Crystals that contain sulfur compared by minimum direct gaps

Using VASP 6.6.1 at the HSEsol level, the minimum direct gaps were obtained for 13 crystals that contain sulfur. They are listed below. The crystal structures had previously been relaxed with PBE+D3(BJ). The mean atomic mass column is obtained from the formula, not from the calculations.

| crystal | structure | minimum direct gap (eV) | mean atomic mass (u) |
|---|---|---|---|
| SiS2 | Ibam | 4.1 | 30.74 |
| SiGeS4 | P-4m2 | 2.7 | 38.16 |
| ScGaS3 | P3m1 | 2.3 | 42.17 |
| ZrS2 | CdI2 type | 2.2 | 51.78 |
| SiPbS4 | P-4m2 | 1.6 | 60.59 |
| SnS2 | I-42d | 2.6 | 60.94 |
| SnS2 | CdI2 type | 2.6 | 60.94 |
| Ga2SeS | P-3m1 | 2.0 | 62.62 |
| SnSeS | P6_3mc | 1.6 | 76.58 |
| SnSeS | P2_1/m | 1.5 | 76.58 |
| In2SeS | P-3m1 | 1.3 | 85.17 |
| WSeS | P6_3mc | 2.2 | 98.29 |
| HgS | zinc blende | 0.3 | 116.33 |

At 4.1 eV, the minimum direct gap of SiS2 is the largest in the table. That of HgS, 0.3 eV, is the smallest. There is a general tendency for the minimum direct gap to decrease as the mean atomic mass increases. The tendency does not hold for WSeS and SiPbS4. Although WSeS has the higher mean atomic mass of the two (98.29 u, 60.59 u), its minimum direct gap of 2.2 eV is larger than the 1.6 eV of SiPbS4. Likewise, SnS2 (I-42d) and ZrS2 do not follow the pattern. SnS2 (I-42d) has the higher mean atomic mass, 60.94 u against 51.78 u. Its minimum direct gap, however, is larger than the one obtained for ZrS2: 2.6 eV compared with 2.2 eV. The mean minimum direct gap is 2.8 eV over the 3 crystals that contain silicon and 1.9 eV over the remainder.